# Table of densities of states near the Fermi level for crystals that contain lead

This table holds calculated values for 13 crystals that contain lead. It gives their densities of states near the Fermi level. PBEsol in VASP was used. Mean atomic mass is fixed by the formula. It is not an output of the calculations.

```
crystal             mean atomic mass (u)  DOS within 0.2 eV of the Fermi level (states/eV per atom)
ZnPbB4 (Pmmm)                      52.64                                                       0.25
LaTi2PbO6 (R32)                    53.78                                                       0.29
SrCuPbO4 (I4mm)                    60.34                                                       0.32
SrHfNbPbO6 (F-43m)                 66.22                                                       0.34
ZnCoPb2O4 (P4/mmm)                 75.34                                                       0.49
HfRuPb2O6 (P4/mmm)                 79.00                                                       0.48
Ge3Pb2C3 (P3m1)                    83.54                                                       0.35
Cu6SnPb (Pmm2)                     88.40                                                       0.27
Ga4Sn3Pb (I-42m)                  105.28                                                       0.49
Ag2SiPb (P6_3/mmc)                112.76                                                       0.34
Si3Sn2Pb3 (P3m1)                  117.91                                                       0.16
Ga2Pb2Te5 (Cm)                    132.43                                                       0.18
SnPb3 (P6_3/mmc)                  185.08                                                       0.51
```

The density of states near the Fermi level is highest for SnPb3 (0.51 states/eV per atom) and lowest for Si3Sn2Pb3 (0.16 states/eV per atom). In this table, the density of states near the Fermi level does not follow the mean atomic mass in any clear way.